**Minimum direct gap, electron affinity and ionisation energy for a set of films that contain aluminium**

Here we collect calculated values of the minimum direct gap, electron affinity and ionisation energy for 12 films that contain aluminium. Every value comes from HSEsol calculations run in VASP. The geometries used here come from an earlier relaxation with r2SCAN.

| crystal | crystal structure | film | minimum direct gap (eV) | electron affinity (eV) | ionisation energy (eV) |
|---|---|---|---|---|---|
| Y2ScAlO6(11-20) | P-6m2 | 5.3 Å | 4.350 | 1.564 | 5.88 |
| AlBN2(11-20) | P3m1 | 7.1 Å | 3.712 | 2.123 | 5.82 |
| Al3As2P(11-20) | P3m1 | 4.0 Å | 2.962 | 3.501 | 6.33 |
| AlGa4P5(11-20) | R3m | 3.8 Å | 2.877 | 3.538 | 6.19 |
| Al3In2P5(11-20) | R3m | 8.0 Å | 2.276 | 3.960 | 6.00 |
| AlAs(110) | zinc blende | 18.1 Å | 2.180 | 4.246 | 5.83 |
| Al3AsPN(11-20) | P3m1 | 5.5 Å | 1.430 | 4.377 | 5.75 |
| AlIn2As3(100) | I-4m2 | 6.3 Å | 1.397 | 4.564 | 5.46 |
| Al4InSb4P(100) | I-4 | 19.2 Å | 1.146 | 4.275 | 5.34 |
| AlGeP(11-20) | P3m1 | 7.8 Å | 1.122 | 4.443 | 5.46 |
| Al2Ga3SbAs3N3(10-10) | P31m | 5.1 Å | 1.021 | 3.986 | 4.83 |
| AlGaSbAs(11-20) | R3m | 6.3 Å | 0.826 | 4.733 | 5.40 |

There is a tendency, rather than a strict rule, for a larger electron affinity to accompany a smaller minimum direct gap. The trend does not hold for Al3AsPN(11-20) and Al2Ga3SbAs3N3(10-10). Although the electron affinity of Al3AsPN(11-20) is larger (4.377 eV against 3.986 eV), its minimum direct gap of 1.430 eV is larger than the 1.021 eV of Al2Ga3SbAs3N3(10-10). Of the crystals in the table, 3 contain antimony. Their minimum direct gap averages 0.998 eV, against 2.478 eV for the others.